Using PBEsol as implemented in VASP 6.6.1, we computed the net spin moment per atom, degree of spin polarisation near the Fermi level and density of states near the Fermi level of 9 crystals of two elements. The table below summarizes these values. All structures had previously been relaxed with PBE, a different method from the one used for the properties. The mean atomic mass is included for reference and is obtained from the formula alone, not from the calculations.

\begin{tabular}{lrrrrr}
\hline
crystal & structure & net moment per atom (μB) & degree of spin polarisation (\%) & DOS within 0.2 eV of the Fermi level (states/eV per atom) & mean atomic mass (u) \\
\hline
CrAu4 & I4/m & 0.77 & 28 & 0.50 & 167.98 \\
Fe3Ni2 & I4/mmm & 1.78 & 35 & 0.66 & 56.98 \\
Fe3Ge & P6\_3/mmc & 1.60 & 31 & 0.68 & 60.04 \\
FeNi & R-3m & 1.61 & 61 & 0.92 & 57.27 \\
FeGe & P6\_3/mmc & 0.98 & 58 & 1.08 & 64.24 \\
FeRu & Cmmm & 1.63 & 4 & 1.36 & 78.46 \\
TaCo2 & cubic Laves & 0.23 & 23 & 1.43 & 99.61 \\
Ni3Sb & R-3m & 0.20 & 58 & 1.52 & 74.46 \\
FeNi & CsCl type & 1.74 & 82 & 1.63 & 57.27 \\
\hline
\end{tabular}

The values of the degree of spin polarisation near the Fermi level span from 4 %, found for FeRu, to 82 %, found for FeNi (CsCl type). There is a broad tendency for the degree of spin polarisation near the Fermi level to be lower in crystals whose mean atomic mass is higher.

An exception is CrAu4: its mean atomic mass is higher than that of FeRu (167.98 u against 78.46 u), yet its degree of spin polarisation near the Fermi level is higher (28 % against 4 %). Averaged over the 4 crystals that contain nickel, the degree of spin polarisation near the Fermi level is 59 %, compared with 29 % for the remaining ones. The mean atomic mass of Fe3Ni2 (56.98 u) is close to that of FeNi (CsCl type) (57.27 u), whereas their degree of spin polarisation near the Fermi level is clearly different (35 % and 82 %).